# Calculated density of states near the Fermi level and defect formation energy for point defects in crystals that contain tellurium

Each of the 15 point defects in crystals that contain tellurium in the table was calculated with rev-vdW-DF2 in Quantum ESPRESSO 7.5, and the columns give the density of states near the Fermi level and defect formation energy that came out.

| crystal | crystal structure | defect | DOS within 0.4 eV of the Fermi level (states/eV per atom) | defect formation energy (eV) |
|---|---|---|---|---|
| NbWTe4 | P-6m2 | W vacancy, cell of 23 atoms | 0.725 | 2.15 |
| NbWTeSe3 | P3m1 | W vacancy, cell of 23 atoms | 0.628 | 2.80 |
| NbWTe2Se2 | P3m1 | Se-on-W antisite, cell of 24 atoms | 0.624 | 3.47 |
| TiMo3Te6Se2 | P3m1 | Mo vacancy (site 3 of 3), cell of 35 atoms | 0.517 | 3.19 |
| PtGeSb2Te5 | P3m1 | Ge vacancy, cell of 35 atoms | 0.502 | -0.35 |
| PtTe | R-3m | Pt vacancy, cell of 27 atoms | 0.496 | 1.87 |
| PdPtTe2 | R3m | Pd-on-Pt antisite, cell of 28 atoms | 0.496 | 0.05 |
| TiMoTe2Se2 | P-6m2 | Te vacancy, cell of 23 atoms | 0.445 | 1.40 |
| AlBiSb2Te5 | P3m1 | Te-on-Bi antisite, cell of 36 atoms | 0.385 | 0.49 |
| TaWTeS3 | P3m1 | W interstitial, cell of 25 atoms | 0.364 | 0.94 |
| Sc2GaAuTe5 | P3m1 | Au interstitial, cell of 37 atoms | 0.343 | 0.06 |
| GaGe2SbTe5 | P3m1 | Sb-on-Te antisite (next to 3 Ga), cell of 36 atoms | 0.339 | 0.62 |
| TaMoTeSe3 | P3m1 | Mo-on-Se antisite (site 1 of 3), cell of 24 atoms | 0.304 | 3.51 |
| TaWTe4 | P-6m2 | Te interstitial, cell of 25 atoms | 0.273 | 2.63 |
| TiMoTe2S2 | P3m1 | Ti vacancy, cell of 23 atoms | 0.261 | 3.32 |

The defect formation energy does not follow the density of states near the Fermi level in any clear way across these crystals. The density of states near the Fermi level spans the range from 0.261 states/eV per atom for the Ti vacancy in TiMoTe2S2 to 0.725 states/eV per atom for the W vacancy in NbWTe4. Averaged over the 3 crystals that contain niobium, the density of states near the Fermi level is 0.659 states/eV per atom. For the remaining crystals the average is 0.394 states/eV per atom. These are neutral defects. Their energies are taken relative to the pure elements, with which atoms are exchanged.